## Results for crystals of space group I4/mmm: elastic constants C12

This entry records elastic constants C12 of 10 crystals of space group I4/mmm. The values were calculated with MACE-MPA-0+D3(BJ), using MACE. Mean atomic masses were taken from the formulas and were not a result of the calculations.

```
crystal	mean atomic mass (u)	C12 (GPa)
Li2NiH4	10.94	-7.5
Li2PdH4	17.76	-7.5
Li2PtH4	30.43	-1.7
Ge	72.63	54.4
La2ZnO4	58.17	73.2
Li2MgTa2O7	42.67	79.6
InO	65.41	99.3
La2Ag2Ge3O10	51.26	101.4
C	12.01	160.6
AlO	21.49	195.7
```

Of the crystals listed, 3 contain hydrogen. Their mean elastic constant C12 was -5.6 GPa, that of the others 109.2 GPa. The data gave no sign of a clear link between elastic constant C12 and mean atomic mass.